The table below lists the mean nearest-neighbour distance, minimum direct gap, layer spacing and interlayer binding energy of 7 sheets that contain selenium. All values were calculated with LDA in CP2K.

\begin{tabular}{lrrrrr}
\hline
crystal & form & mean nearest-neighbour distance (Å) & minimum direct gap (eV) & layer spacing (Å) & binding energy of the two layers (J/m²) \\
\hline
MoTeSe & turned 180°, Te over a hollow & 2.5836 & 0.86 & 6.79 & 0.2016 \\
Ga2SeS & turned 180°, Se over Ga & 2.3772 & 1.75 & 7.77 & 0.1548 \\
GaInSe2 & parallel, Se over Ga & 2.5365 & 1.08 & 8.10 & 0.1534 \\
GaSbSe2S & parallel, Se over Se & 2.6066 & 0.94 & 8.87 & 0.2378 \\
In2SeS & parallel, S over Se & 2.5630 & 1.32 & 8.89 & 0.0765 \\
BiSbTeSe2 & parallel, Se over Te & 2.8873 & 0.54 & 9.45 & 0.3257 \\
Bi2Se3 & parallel, Se over Bi & 2.8750 & 0.58 & 9.71 & 0.2028 \\
\hline
\end{tabular}

- Crystals with a larger mean nearest-neighbour distance mostly have a smaller minimum direct gap, although this is a tendency and not a strict rule.
- An exception is GaSbSe2S: its mean nearest-neighbour distance is larger than that of MoTeSe (2.6066 Å against 2.5836 Å), yet its minimum direct gap is larger (0.94 eV against 0.86 eV).
- Among these crystals, the mean nearest-neighbour distance is largest for BiSbTeSe2 (2.8873 Å) and smallest for Ga2SeS (2.3772 Å).